Using UPET with PET-OMAD-S, shear modulus and volume per atom were calculated for 18 crystals of space group P-43m. The table gives the results. Mean atomic masses come from the formulas, not from the calculations.

\begin{tabular}{lrrr}
\hline
crystal & shear modulus (GPa) & mean atomic mass (u) & volume per atom (Å³) \\
\hline
Ge3C5 & 186.3 & 35 & 10.1 \\
Zn3HgTe4 & 19.8 & 113 & 29.6 \\
Zn4Te3O & 28.2 & 83 & 23.0 \\
Al4AsP3 & 40.5 & 34 & 21.0 \\
Mg4Ag4BiSb3 & 15.2 & 92 & 23.0 \\
Si3As4 & 41.2 & 55 & 21.1 \\
Ga3InP4 & 38.9 & 56 & 21.4 \\
Cu3AsSe4 & 18.4 & 73 & 21.0 \\
Mg4Ag4Sb3As & 11.4 & 81 & 21.9 \\
Li3NbS4 & 5.9 & 30 & 27.3 \\
Mg3Cu3Bi4 & 3.6 & 110 & 26.2 \\
GaB3As4 & 76.2 & 50 & 15.7 \\
AlGa3Bi4 & 17.4 & 134 & 31.8 \\
BeHg3Te4 & 15.4 & 140 & 30.9 \\
Na5Li3Te4 & 9.3 & 54 & 28.5 \\
CaMg7Ge4 & 32.3 & 42 & 22.4 \\
Al3InP4 & 37.5 & 40 & 21.6 \\
Cd4Te3S & 12.4 & 108 & 31.7 \\
\hline
\end{tabular}

Broadly, where the volume per atom is larger, the shear modulus is lower. Zn3HgTe4 and Mg4Ag4Sb3As go against this: Zn3HgTe4 has the larger volume per atom (29.6 Å³ against 21.9 Å³), yet its shear modulus is higher, 19.8 GPa against 11.4 GPa.